# Calculated shear modulus, band gap and bulk modulus of crystals that contain scandium

The table lists the shear modulus, band gap and bulk modulus of 8 crystals that contain scandium, as calculated with PBE in VASP 6.6.1.

| crystal | structure | shear modulus (GPa) | band gap (eV) | bulk modulus (GPa) |
|---|---|---|---|---|
| Sc5InN6 | Cmmm | 137 | 0.389 | 191.50 |
| Sc3InN4 | R-3m | 123 | 0.671 | 189.42 |
| ScPt3 | Cu3Au type | 94 | 0.000 | 199.46 |
| ScTaO4 | Cmmm | 93 | 2.544 | 187.38 |
| Sc3SnC | Pm-3m | 82 | 0.000 | 101.78 |
| ScN | P6_3/mmc | 70 | 0.436 | 160.85 |
| Sc4GaIn | P-6m2 | 38 | 0.000 | 69.32 |
| YScCu2 | P4/mmm | 35 | 0.000 | 76.42 |

Of all crystals listed, ScPt3 has the highest bulk modulus (199.46 GPa), while Sc4GaIn has the lowest (69.32 GPa). Crystals with a higher bulk modulus tend to have a higher shear modulus as well. The tendency does not hold for every pair. For ScPt3, the bulk modulus is higher than for Sc5InN6 (199.46 GPa and 191.50 GPa), but the shear modulus is lower (94 GPa and 137 GPa). The 3 crystals that contain nitrogen have a mean bulk modulus of 180.59 GPa, while the others have a mean of 126.87 GPa.